# Calculated degree of spin polarisation near the Fermi level and maximum atomic spin moment of crystals of space group P3m1

LAK calculations in VASP 6.6.1 give the degree of spin polarisation near the Fermi level and maximum atomic spin moment of the 13 crystals of space group P3m1 listed here. The crystal structures come from an earlier relaxation with PBE. Unlike the other columns, the mean atomic mass comes from the formula alone.

| crystal | mean atomic mass (u) | degree of spin polarisation (%) | max. spin moment of an atom (μB) |
|---|---|---|---|
| YTiO3 | 37 | 100 | 0.9 |
| AlCo2Cu | 52 | 42 | 2.0 |
| HfTiCrN3 | 53 | 9 | 2.5 |
| Fe2NiCu | 58 | 61 | 2.9 |
| NiCu | 61 | 47 | 0.9 |
| NiCuRh | 75 | 26 | 1.0 |
| NiRu | 80 | 31 | 1.1 |
| Co3Rh2Ru | 81 | 15 | 2.1 |
| TiW3CN3 | 82 | 7 | 0.6 |
| NiPd | 83 | 71 | 1.2 |
| VPbSbN | 98 | 14 | 1.6 |
| Co3Ir2Ru | 110 | 20 | 2.1 |
| NiPt | 127 | 46 | 1.2 |

Of all entries, Fe2NiCu has the largest maximum atomic spin moment (2.9 μB) and TiW3CN3 the smallest (0.6 μB). In this table, maximum atomic spin moment and degree of spin polarisation near the Fermi level show no clear relation.